Lattice parameter c, density and mean nearest-neighbour distance of crystals of space group Cm that contain nitrogen

The table below lists the lattice parameter c, density and mean nearest-neighbour distance of 7 crystals of space group Cm that contain nitrogen, calculated with LDA in GPAW 26.7.0.

<table>
<tr><th>crystal</th><th>c (Å)</th><th>density (g/cm³)</th><th>mean nearest-neighbour distance (Å)</th></tr>
<tr><td>B2PN</td><td>5.0008</td><td>3.28</td><td>1.68</td></tr>
<tr><td>B4PN3</td><td>4.7119</td><td>3.39</td><td>1.61</td></tr>
<tr><td>GaB3AsN3</td><td>5.0860</td><td>3.91</td><td>1.56</td></tr>
<tr><td>GaAlN2</td><td>5.4417</td><td>4.76</td><td>1.90</td></tr>
<tr><td>ScGa3N4</td><td>5.6589</td><td>5.34</td><td>1.97</td></tr>
<tr><td>AlGaPN</td><td>6.0248</td><td>3.96</td><td>2.05</td></tr>
<tr><td>ScGaN2</td><td>6.0804</td><td>4.87</td><td>1.98</td></tr>
</table>

Crystals with a larger mean nearest-neighbour distance tend to have a larger lattice parameter c as well. Not all crystals follow this pattern. The mean nearest-neighbour distance is larger for B2PN (1.68 Å) than for GaB3AsN3 (1.56 Å), whereas the lattice parameter c of B2PN (5.0008 Å) is smaller than that of GaB3AsN3 (5.0860 Å).

LDA usually gives volumes slightly smaller than measured, and hence densities that are slightly too high.